We start with a table of 6 oxygen vacancies. Its columns show the maximum shift of a host atom, maximum gap near the Fermi level and defect formation energy, each calculated with the unnamed code at the PBEsol level.

```
crystal,crystal structure,defect,max. shift of a host atom (Å),max. gap near the Fermi level (eV),defect formation energy (eV)
La2LuYO6,Pm,"O vacancy (next to 1 La, 2 Lu and 1 Y), cell of 29 atoms",0.1,3.073,6.503
K3Ta2NbO9,P4/mmm,"O vacancy (site 1 of 4), cell of 29 atoms",0.1,1.695,6.062
ScZn3AlO6,R3m,"O vacancy (site 6 of 6), cell of 32 atoms",0.4,0.883,5.516
Mg2Zn5O7,R3m,"O vacancy (site 3 of 7), cell of 41 atoms",0.3,1.260,3.790
V2CuO6,P-1,"O vacancy (site 3 of 3), cell of 35 atoms",0.6,0.632,2.636
KClO3,P2_1/m,"O vacancy (2-fold site), cell of 39 atoms",0.2,3.473,1.205
```

Broadly speaking, where the maximum gap near the Fermi level is larger, the maximum shift of a host atom is smaller. Compare the O vacancy in KClO3 with the O vacancy in K3Ta2NbO9. Although the O vacancy in KClO3 has the larger maximum gap near the Fermi level of the two (3.473 eV and 1.695 eV), its maximum shift of a host atom of 0.2 Å is larger than the 0.1 Å of the O vacancy in K3Ta2NbO9.